For 11 point defects in crystals that contain niobium, the distance to the site's neighbours and density of states near the Fermi level given below were computed with the unnamed plane-wave code at the r2SCAN level.

```
crystal     crystal structure                                                             defect  mean distance to neighbours (Å)  DOS within 0.4 eV of the Fermi level (states/eV per atom)
Nb2C                CdI2 type  B-doped, −1% biaxial strain in the (0001) plane, cell of 27 atoms                            2.214                                                       0.43
Hf2TiNb3N6               P3m1                                          C-doped, cell of 48 atoms                            2.219                                                       0.29
ZrNbN2                  P-6m2                                          O-doped, cell of 36 atoms                            2.287                                                       0.37
HfNbCN                    R3m                                                           14.3% Zr                            2.288                                                       0.31
Hf3Nb2C5                 R-3m                                          N-doped, cell of 30 atoms                            2.317                                                       0.27
TiNbB2                   Amm2                                         Mo-doped, cell of 28 atoms                            2.388                                                       0.35
Ta2NbP3                  Amm2                                         Ti-doped, cell of 30 atoms                            2.521                                                       0.26
NbW2S6                      –                                  Cl-doped, sheet, cell of 45 atoms                            2.523                                                       0.27
NbAs2                  I4/mmm                                                             20% Ti                            2.791                                                       0.46
Nb                        bcc                                                           3.12% As                            2.844                                                       1.21
Nb2GaC               P6_3/mmc                                         Al-doped, cell of 32 atoms                            2.986                                                       0.38
```

The present results reveal no clear association between distance to the site's neighbours and density of states near the Fermi level.